This table gives 11 crystals of three elements with their band gap and net spin moment per atom, calculated in GPAW 26.7.0 with PBE+U. Geometries come from an earlier relaxation with PBE. Mean atomic mass is not a calculated result. It follows from the formula.

```
crystal           band gap (eV)  mean atomic mass (u)  net moment per atom (μB)
MnPbO4 (Cmmm)               0.0                  54.4                      0.50
Mn3SeO6 (R-3)               0.0                  34.0                      1.30
FeCo3S8 (R-3)               0.0                  40.8                      0.42
MnFe2O4 (spinel)            0.0                  32.9                      2.12
Mn3SnN (P-4m2)              0.0                  59.5                      0.00
InCuF4 (Cmmm)               0.0                  42.4                      0.02
FeCo3Se8 (R-3)              0.0                  72.0                      0.41
NiCuF4 (Cmmm)               2.6                  33.0                      0.50
MgCoO2 (P3m1)               1.2                  28.8                      0.75
ZnCoO2 (P3m1)               0.4                  39.1                      0.75
FeCo3Te8 (R-3)              0.0                 104.5                      0.40
```

MnFe2O4 has the largest net spin moment per atom at 2.12 μB. Mn3SnN has the smallest net spin moment per atom at 0.00 μB. Crystals with a larger net spin moment per atom mostly have a lower mean atomic mass, with some exceptions. FeCo3Se8 and InCuF4 go against this: FeCo3Se8 has the larger net spin moment per atom (0.41 μB against 0.02 μB) but the higher mean atomic mass (72.0 u against 42.4 u). Likewise, ZnCoO2 has a larger net spin moment per atom than NiCuF4 (0.75 μB vs. 0.50 μB) but a higher mean atomic mass (39.1 u vs. 33.0 u). Mean net spin moment per atom: 1.08 μB for the 5 crystals that contain oxygen, 0.29 μB for the others. Down the group, net spin moment per atom falls at each step: FeCo3S8 0.42 μB, FeCo3Se8 0.41 μB, FeCo3Te8 0.40 μB.